For 19 crystals that contain oxygen, the band gaps were computed with RPBE in Quantum ESPRESSO, and the results appear in the table. All crystal structures had been relaxed beforehand using PBE. The mean atomic mass in the table was not a result of the calculations. It followed directly from the chemical formula.

\begin{tabular}{lrrr}
\hline
crystal & structure & band gap (eV) & mean atomic mass (u) \\
\hline
Li5NbO5 & C2/m & 3.2 & 19 \\
ZnSiO3 & R-3 & 3.7 & 28 \\
TiFeO3 & R-3 & 0.0 & 30 \\
SnSiO4 & Cc & 2.9 & 35 \\
VAlSn2O8 & I-4 & 1.5 & 37 \\
Li2TaNbO6 & C2 & 3.9 & 38 \\
NaLiTaNbO6 & C2 & 3.9 & 40 \\
TaPO4 & Cmmm & 0.0 & 46 \\
WMoO6 & P4/n & 0.6 & 47 \\
SnO2 & P6\_222 & 2.0 & 50 \\
Rh2O3 & R-3c & 0.5 & 51 \\
WTeO6 & I4/m & 1.0 & 51 \\
Ba2ZrTiO6 & Fm-3m & 2.4 & 51 \\
BaCaLuAsO6 & F-43m & 3.2 & 52 \\
KNb2BiO6 & P4/mmm & 0.0 & 53 \\
CrBi2O6 & I-42m & 2.5 & 63 \\
YAlBi2O6 & P4/mmm & 0.0 & 63 \\
CaSnBi2O6 & R-3 & 2.9 & 67 \\
HfO2 & fluorite & 4.0 & 70 \\
\hline
\end{tabular}

The mean atomic mass hardly separated BaCaLuAsO6 from KNb2BiO6 (52 u against 53 u). The band gap did, at 3.2 eV against 0.0 eV. The band gaps did not follow the mean atomic masses in any evident way. For the 3 crystals that contain lithium, the average band gap was 3.7 eV. The remaining crystals averaged 1.7 eV.